Crystals of two elements compared by Young's modulus, product of resistivity and mean free path and Drude plasma energy

For 13 crystals of two elements, the table gives Young's modulus, product of resistivity and mean free path and Drude plasma energy as calculated with PBEsol in GPAW 26.7.0.

| crystal | structure | Young's modulus (GPa) | resistivity × mean free path (×10⁻¹⁶ Ω m²) | Drude plasma energy (eV) |
|---|---|---|---|---|
| LuPd3 | Cu3Au type | 175.9 | 12.0 | 4.8 |
| SrHg | CsCl type | 44.8 | 14.3 | 5.2 |
| Cu3Rh | Cmmm | 180.9 | 7.2 | 5.9 |
| PtSn2 | fluorite | 74.5 | 13.9 | 5.9 |
| ZrIr3 | Cu3Au type | 424.5 | 7.7 | 6.3 |
| TiMo2 | I4/mmm | 246.0 | 7.4 | 6.4 |
| MgCd | Pmma | 57.5 | 12.4 | 6.9 |
| CuAu3 | Cu3Au type | 101.5 | 10.9 | 7.0 |
| GaRu | CsCl type | 267.9 | 5.7 | 7.5 |
| PtRu2 | CdI2 type | 435.3 | 4.7 | 8.1 |
| TaC | rock salt | 558.8 | 7.0 | 8.3 |
| RhRu2 | CdI2 type | 502.3 | 4.3 | 8.8 |
| SnAs | rock salt | 94.1 | 9.2 | 8.9 |

In most cases, the product of resistivity and mean free path is smaller where the Young's modulus is higher. Against the trend, the product of resistivity and mean free path of LuPd3 (12.0 ×10⁻¹⁶ Ω m²) is larger than that of SnAs (9.2 ×10⁻¹⁶ Ω m²), even though the Young's modulus of LuPd3 is higher, 175.9 GPa against 94.1 GPa.

On average, the Young's modulus is 401.8 GPa for the 3 crystals that contain ruthenium and 195.8 GPa for the others. With 558.8 GPa, TaC has the highest Young's modulus in the table, while SrHg has the lowest, 44.8 GPa.